Table of formation energy, elastic constant C12 and volume per atom for crystals that contain germanium

VASP 6.6.1 was used to calculate the formation energy, elastic constant C12 and volume per atom of 12 crystals that contain germanium with PBEsol, and the results were entered in the table.

```
crystal,structure,formation energy (eV/atom),C12 (GPa),volume per atom (Å³)
TaGe,rock salt,0.0687,46,17.568
TaNbGe,P3m1,0.0139,128,17.749
Nb2Ge,CdI2 type,-0.0270,116,17.781
TaWSi2Ge2,P4/mmm,-0.3098,144,14.589
Ge2SnS3,P3m1,-0.3234,26,20.724
Li2CuGe,F-43m,-0.3358,52,12.731
GeSn2S3,P-3m1,-0.3824,30,22.076
HfGe,rock salt,-0.6508,38,19.306
ZnGeO3,R-3c,-1.4381,144,11.005
Cs2GeCl6,Fm-3m,-1.4925,8,29.527
Mg4SiGeO8,F-43m,-2.6618,114,9.743
Cs2GeF6,Fm-3m,-2.8159,14,19.756
```

The volume per atom was almost equal for TaGe (17.568 Å³) and TaNbGe (17.749 Å³), whereas the elastic constant C12 was distinctly different (46 GPa and 128 GPa). A larger volume per atom mostly went together with a lower elastic constant C12.

An exception was TaNbGe: its volume per atom of 17.749 Å³ was larger than the 12.731 Å³ of Li2CuGe, yet its elastic constant C12, 128 GPa, was higher than that of Li2CuGe, 52 GPa. The tendency did not hold for TaWSi2Ge2 and Mg4SiGeO8 either. Of the two, TaWSi2Ge2 had the larger volume per atom (14.589 Å³, against 9.743 Å³ for Mg4SiGeO8), and yet the elastic constant C12 of TaWSi2Ge2, 144 GPa, was higher than the 114 GPa of Mg4SiGeO8. The 3 crystals that contain tantalum had a mean elastic constant C12 of 106 GPa, the others a mean of 60 GPa.